## Calculated mean nearest-neighbour distance and effective hole mass of crystals of space group Pm

Calculated values of mean nearest-neighbour distance and effective hole mass are given for 15 crystals of space group Pm. All calculations were carried out in VASP at the PBEsol level.

| crystal | mean nearest-neighbour distance (Å) | hole mass (mₑ) |
|---|---|---|
| Si5Ge7 | 2.39 | 0.1 |
| AlGaIn5BP8 | 2.33 | 0.2 |
| Ga5In3P8 | 2.39 | 0.2 |
| Mg2Zn2Cd4Te5Se3 | 2.62 | 0.2 |
| Cd2SeS | 2.55 | 0.2 |
| Mg7HgTe8 | 2.79 | 0.4 |
| Zn4SeS3 | 2.33 | 0.4 |
| MgGaInSnN4 | 2.02 | 0.4 |
| MgZn3S4 | 2.33 | 0.5 |
| Zn6WTeN8 | 1.96 | 1.0 |
| Li4H8IBr2ClO4 | 1.47 | 1.1 |
| TaNbBi2O8 | 2.05 | 1.6 |
| CaCdBi4O12 | 2.13 | 2.2 |
| Ba2SeSO6 | 1.85 | 2.7 |
| Na6Mn2AsPC2O14 | 1.72 | 3.1 |

In general, a larger mean nearest-neighbour distance goes with a smaller effective hole mass in this table, although the relation does not hold for every pair. Against this tendency, the effective hole mass of Mg7HgTe8 (0.4 mₑ) is larger than that of Si5Ge7 (0.1 mₑ), even though the mean nearest-neighbour distance of Mg7HgTe8 (2.79 Å) is larger than that of Si5Ge7 (2.39 Å). A further exception is found for CaCdBi4O12 and Zn6WTeN8: the mean nearest-neighbour distance of CaCdBi4O12 is larger (2.13 Å against 1.96 Å), yet its effective hole mass is larger (2.2 mₑ against 1.0 mₑ). At the upper end of the range of mean nearest-neighbour distance lies Mg7HgTe8 with 2.79 Å. At the lower end lies Li4H8IBr2ClO4 with 1.47 Å.

Calculations like these leave open whether all of the crystals can be made, and some of them exist only on paper.